Density and mean nearest-neighbour distance of crystals that contain tin

Table 1 gives calculated values of density and mean nearest-neighbour distance for 18 crystals that contain tin. The calculations used PET-OMAD-S and were run in UPET. The mean atomic mass is not a calculated result. It follows directly from the chemical formula.

```
crystal	structure	density (g/cm³)	mean atomic mass (u)	mean nearest-neighbour distance (Å)
Si2SnO6	C2	3.5	30.10	1.662
Si4GeSn3	Cmm2	4.4	67.64	2.479
SiSn	P-3m1	4.6	73.40	2.538
Si2SnC3	P3m1	4.7	35.15	1.823
Ge3SnTe2S2	P4/mmm	5.6	81.99	2.831
Sn3SeS2	P-3m1	5.6	83.20	2.897
GeSnSe2	Cmc2_1	5.9	87.32	2.678
Ge3Sn	Cc	6.0	84.15	2.519
SnTeO4	Cmmm	6.4	51.72	2.101
CdCu4HgSn2Te8	Amm2	6.4	114.09	2.621
GeSn4Te4Se	R3m	6.5	113.68	3.009
Sn4Te3Se	C2/m	6.5	117.08	3.055
Sn5Te4Se	C2/m	6.5	118.29	3.065
SnPbSeS	P2/m	7.0	109.24	2.947
SnSe	CsCl type	7.0	98.84	3.122
YAuSn	half-Heusler	9.2	134.86	2.874
Hf3SnO8	Pmm2	9.8	65.18	2.034
Ag2Pd3Sn	C2/m	11.3	108.95	2.739
```

Where the mean nearest-neighbour distance is larger, the mean atomic mass is usually higher as well. A counterexample is found in SnSe and YAuSn. With 3.122 Å against 2.874 Å, SnSe has the larger mean nearest-neighbour distance. With 98.84 u against 134.86 u, its mean atomic mass is still lower than that of YAuSn. Sn3SeS2 likewise breaks the pattern relative to CdCu4HgSn2Te8. It has the larger mean nearest-neighbour distance of the two, 2.897 Å compared with 2.621 Å. Its mean atomic mass is nonetheless lower, 83.20 u compared with 114.09 u. A similar mean nearest-neighbour distance does not imply a similar mean atomic mass. Sn3SeS2 and YAuSn have mean nearest-neighbour distances of 2.897 Å and 2.874 Å but mean atomic masses of 83.20 u and 134.86 u.

The calculations do not establish that all of these crystals can be made. Several exist only as theoretical structures.